Calculations with PBE, performed in VASP, yield the density and lattice parameter a of the 18 crystals with the antifluorite structure listed below. The mean atomic mass given in the table is not a result of the calculations but follows directly from the chemical formula.

| crystal | density (g/cm³) | mean atomic mass (u) | a (Å) |
|---|---|---|---|
| V2Si | 4.7 | 43 | 5.692 |
| Co2Te | 8.7 | 82 | 5.727 |
| Ti2Si | 3.9 | 41 | 5.957 |
| Nb2As | 7.6 | 87 | 6.126 |
| Si2As | 3.8 | 44 | 6.143 |
| Sn2C | 6.5 | 83 | 6.342 |
| Li2Sn | 3.2 | 44 | 6.524 |
| Ag2Sn | 7.9 | 111 | 6.551 |
| Hg2P | 9.8 | 144 | 6.634 |
| Sb2As | 6.2 | 106 | 6.984 |
| La2S | 6.0 | 103 | 6.984 |
| Ag2I | 6.5 | 114 | 7.050 |
| Pb2As | 8.4 | 163 | 7.277 |
| Y2Zr | 4.4 | 90 | 7.419 |
| Ba2S | 4.6 | 102 | 7.614 |
| Ba2Al | 3.4 | 101 | 8.354 |
| Rb2In | 2.5 | 95 | 9.103 |
| Cs2Ba | 1.8 | 134 | 11.380 |

The largest lattice parameter a in the table belongs to Cs2Ba, with 11.380 Å, and the smallest to V2Si, with 5.692 Å. A higher mean atomic mass goes, as a rule, with a larger lattice parameter a. Of Hg2P and Rb2In, it is Hg2P that has the higher mean atomic mass (144 u, against 95 u for Rb2In). Its lattice parameter a, however, is smaller: 6.634 Å against 9.103 Å. Likewise, Ag2Sn has a higher mean atomic mass than Y2Zr, at 111 u compared with 90 u, but the lattice parameter a of Ag2Sn (6.551 Å) is smaller than that of Y2Zr (7.419 Å). Of the crystals listed, 3 contain barium. Their mean lattice parameter a is 9.116 Å, while that of the others is 6.701 Å.